**Calculated degree of spin polarisation near the Fermi level, density of states near the Fermi level and net spin moment per atom of crystals that contain copper**

The degree of spin polarisation near the Fermi level, density of states near the Fermi level and net spin moment per atom in this table belong to 7 crystals that contain copper and result from calculations with PBEsol in SIESTA. You start from structures that were already relaxed with r2SCAN. You do not need a calculation for the mean atomic mass, since the formula already gives it.

<table>
<tr><th>crystal</th><th>structure</th><th>degree of spin polarisation (%)</th><th>mean atomic mass (u)</th><th>DOS within 0.2 eV of the Fermi level (states/eV per atom)</th><th>net moment per atom (μB)</th></tr>
<tr><td>VCu3</td><td>P6_3/mmc</td><td>15.24</td><td>60.4</td><td>0.9</td><td>0.47</td></tr>
<tr><td>CoCu2Sn</td><td>P-6m2</td><td>68.38</td><td>76.2</td><td>1.4</td><td>0.40</td></tr>
<tr><td>NbCoCu</td><td>Imma</td><td>7.72</td><td>71.8</td><td>1.4</td><td>0.27</td></tr>
<tr><td>La2CoCuO6</td><td>R-3</td><td>82.10</td><td>49.6</td><td>0.7</td><td>0.19</td></tr>
<tr><td>CoCu7</td><td>P-6m2</td><td>52.34</td><td>63.0</td><td>0.8</td><td>0.16</td></tr>
<tr><td>Rb2ZnCuCl6</td><td>P-3m1</td><td>94.63</td><td>51.3</td><td>0.4</td><td>0.10</td></tr>
<tr><td>NiCu9</td><td>P-6m2</td><td>6.96</td><td>63.1</td><td>0.4</td><td>0.02</td></tr>
</table>

Of all entries, VCu3 shows the largest net spin moment per atom (0.47 μB) and NiCu9 the smallest (0.02 μB). You can see a tendency for the net spin moment per atom to be larger where the density of states near the Fermi level is higher. The tendency breaks for NbCoCu and VCu3. With 1.4 states/eV per atom against 0.9 states/eV per atom, the density of states near the Fermi level of NbCoCu is higher, yet its net spin moment per atom (0.27 μB) is smaller than that of VCu3 (0.47 μB).